Volume per atom, density and band gap computed for crystals of space group R-3m that contain sulfur

CP2K 2026.2 was used to calculate volume per atom, density and band gap at the PBE level for 12 crystals of space group R-3m that contain sulfur, and the table reports the values obtained.

```
crystal    volume per atom (Å³)  density (g/cm³)  band gap (eV)
Cs2Al2SO3                  21.0            3.946           3.44
Rb2Al2SO3                  20.4            3.102           3.08
K2Al2SO3                   20.0            2.199           2.89
KLuS2                      25.1            4.607           2.33
LiYS2                      20.5            3.243           1.99
KBiS2                      28.2            4.595           1.37
NaSbS2                     23.5            3.689           0.90
CdPbS2                     23.9            6.669           0.85
LuTaS2                     17.5            9.991           0.00
AuSbS2                     21.1            7.537           0.00
TiS                        15.3            4.348           0.00
TaBiS2                     20.8            9.049           0.00
```

In general, where the density is higher, the band gap is smaller. Compare KLuS2 (density 4.607 g/cm³, band gap 2.33 eV) with NaSbS2 (density 3.689 g/cm³, band gap 0.90 eV). Here the crystal with the higher density has the larger band gap. The density rises step by step along K2Al2SO3 2.199 g/cm³, Rb2Al2SO3 3.102 g/cm³, Cs2Al2SO3 3.946 g/cm³, where only one element changes, each time to the element below it in the same group.